The following table holds the minimum optical phonon frequency, maximum zone-centre phonon frequency without LO shift and band gap of 19 crystals that contain gallium. All values come from calculations with r2SCAN in the unnamed code.

```
crystal	structure	min. optical phonon at Γ (cm⁻¹)	max. phonon at Γ, no LO shift (cm⁻¹)	band gap (eV)
AlGa2N3	Imm2	180	714	2.96
GaFe2Pt	F-43m	170	226	0.00
Al3GaO6	Cm	163	823	4.76
Al2Ga3N5	Imm2	137	765	2.92
ScAl2GaO6	P-3m1	118	771	4.17
Ga2O3	C2/m	111	762	3.02
GaNiCu	P3m1	105	258	0.00
GaPt3	Cu3Au type	89	194	0.00
ZnGa	P4/mmm	89	120	0.00
AlGaInP3	Imm2	79	434	1.83
Sc3AlGaN5	Cm	76	720	1.06
AlGaSbP	P3m1	72	379	0.69
GaInP2	Pmn2_1	66	369	1.46
AlGaCu2Se4	I-4	65	348	0.98
Ga3In2P5	I-4m2	60	371	1.50
AlGa4As5	R3m	46	376	1.13
GaIn5SbN5	P3m1	17	683	0.00
AlGaIn2S4	I-42m	-65	458	0.17
YV2GaO8	I-4	-84	857	2.26
```

The mean band gap is 3.55 eV among the 4 crystals that contain oxygen and 0.98 eV among the others. The table shows a tendency for the band gap to increase with the maximum zone-centre phonon frequency without LO shift.

GaIn5SbN5 departs from this tendency. Its maximum zone-centre phonon frequency without LO shift is higher than that of GaInP2 (683 cm⁻¹ against 369 cm⁻¹), but its band gap is smaller (0.00 eV against 1.46 eV). A further exception appears for Sc3AlGaN5 and AlGaInP3. Although Sc3AlGaN5 has the higher maximum zone-centre phonon frequency without LO shift, with 720 cm⁻¹ against 434 cm⁻¹ for AlGaInP3, the calculation gives Sc3AlGaN5 a band gap of 1.06 eV, which is smaller than the 1.83 eV of AlGaInP3.

A negative value in the frequency column marks an imaginary mode. Where such a mode appears, the structure does not remain stable in this form.